## Table of mean nearest-neighbour distance and density: crystals of space group C2

This table holds calculated mean nearest-neighbour distance and density for 8 crystals of space group C2. The calculations were done in UPET at the PET-OMAD-S+D3(BJ) level. The mean atomic mass column needs no calculation, since it follows from the formula alone.

| crystal | mean atomic mass (u) | mean nearest-neighbour distance (Å) | density (g/cm³) |
|---|---|---|---|
| AlGa3In2Sb2As4 | 84.08 | 2.505 | 5.5 |
| In2Cu2SeS3 | 66.49 | 2.319 | 5.3 |
| Ga2Cu2SeS3 | 55.21 | 2.263 | 5.0 |
| Al2In2S5O | 45.99 | 2.232 | 4.4 |
| Al2Cu2SeS3 | 44.53 | 2.259 | 4.1 |
| MgZn5Al4N8 | 31.73 | 1.905 | 4.4 |
| Mg3Zn3Al4N8 | 27.17 | 1.931 | 4.2 |
| Al4N3F3 | 20.69 | 1.869 | 3.6 |

- As a rule, the mean atomic mass is higher where the density is higher, though the rule is not strict.
- The tendency does not hold for MgZn5Al4N8 and Al2Cu2SeS3. With 4.4 g/cm³ against 4.1 g/cm³, MgZn5Al4N8 has the higher density, but with 31.73 u against 44.53 u, its mean atomic mass is lower.
- Why is Al2Cu2SeS3 less dense than MgZn5Al4N8 when its atoms are heavier? Density is the mean atomic mass divided by the volume per atom, and the volume per atom of Al2Cu2SeS3 is 18.2 Å³, compared with 12.0 Å³ for MgZn5Al4N8. The larger volume more than makes up for the greater mass.
- Of the crystals in the table, AlGa3In2Sb2As4 has the highest density (5.5 g/cm³) and Al4N3F3 the lowest (3.6 g/cm³).
- The 3 crystals that contain indium have a mean density of 5.1 g/cm³. For the others, the mean is 4.3 g/cm³.
- The series Al2Cu2SeS3 4.1 g/cm³, Ga2Cu2SeS3 5.0 g/cm³, In2Cu2SeS3 5.3 g/cm³ replaces one element by the next heavier member of its group each time. The density grows with every replacement.